We calculate the maximum atomic spin moment and gap between filled and empty levels of 10 point defects in crystals that contain scandium with LDA, using CP2K, and collect the results in the table below. Before these calculations, another method, PBE, relaxed the structures.

```json
[
  {"crystal": "ScInSiGeO7", "crystal structure": "P1", "defect": "P-doped, cell of 33 atoms", "max. spin moment of an atom (μB)": 0.776, "gap between filled and empty levels (eV)": 0.62},
  {"crystal": "Sc2GaInO6", "crystal structure": "R3", "defect": "Cd-doped, cell of 40 atoms", "max. spin moment of an atom (μB)": 0.123, "gap between filled and empty levels (eV)": 0.00},
  {"crystal": "ScBO3", "crystal structure": "R-3c", "defect": "Ge-doped, cell of 30 atoms", "max. spin moment of an atom (μB)": 0.574, "gap between filled and empty levels (eV)": 0.37},
  {"crystal": "ScFeBi2O6", "crystal structure": "R3", "defect": "Fe-on-Bi antisite (site 1 of 2), cell of 30 atoms", "max. spin moment of an atom (μB)": 4.094, "gap between filled and empty levels (eV)": 0.69},
  {"crystal": "ScN", "crystal structure": "rock salt", "defect": "Sc vacancy, cell of 31 atoms", "max. spin moment of an atom (μB)": 0.128, "gap between filled and empty levels (eV)": 0.00},
  {"crystal": "Sc2AlBiO6", "crystal structure": "R3", "defect": "Bi vacancy, cell of 39 atoms", "max. spin moment of an atom (μB)": 0.166, "gap between filled and empty levels (eV)": 0.16},
  {"crystal": "ScGaO3", "crystal structure": "R3c", "defect": "Hg-doped, cell of 40 atoms", "max. spin moment of an atom (μB)": 0.120, "gap between filled and empty levels (eV)": 0.00},
  {"crystal": "Sc3InN4", "crystal structure": "I4/mmm", "defect": "N interstitial, cell of 33 atoms", "max. spin moment of an atom (μB)": 0.324, "gap between filled and empty levels (eV)": 0.00},
  {"crystal": "Sc2O3", "crystal structure": "R-3c", "defect": "6.25% Pb", "max. spin moment of an atom (μB)": 0.361, "gap between filled and empty levels (eV)": 0.17},
  {"crystal": "ScIn3O6", "crystal structure": "R3", "defect": "In vacancy (site 1 of 3), cell of 29 atoms", "max. spin moment of an atom (μB)": 0.589, "gap between filled and empty levels (eV)": 0.00}
]
```

Sort the table by maximum atomic spin moment, and the gap between filled and empty levels mostly increases along with it. The In vacancy in ScIn3O6 does not fit this tendency: its maximum atomic spin moment is larger than that of the Bi vacancy in Sc2AlBiO6 (0.589 μB against 0.166 μB), yet its gap between filled and empty levels is smaller, 0.00 eV against 0.16 eV.